### Table of band gaps for crystals of space group R3c that contain oxygen

For 6 crystals of space group R3c that contain oxygen, the table gives the band gaps as calculated with PBEsol in VASP 6.6.1. Before these calculations, the structures had been relaxed with another method, PBE. One column is not a calculated result: the mean atomic mass, which is fixed by the formula.

```
crystal  band gap (eV)  mean atomic mass (u)
CoNiO3           0.000                 33.12
TiAlO3           0.000                 24.57
VCrO3            0.000                 30.19
GaInO3           1.398                 46.51
AlBiO3           2.777                 56.79
LiTaO3           3.634                 47.18
```

On the whole, the mean atomic mass is higher where the band gap is larger. Against this tendency, LiTaO3 has a larger band gap than AlBiO3 (3.634 eV against 2.777 eV) and still a lower mean atomic mass (47.18 u against 56.79 u).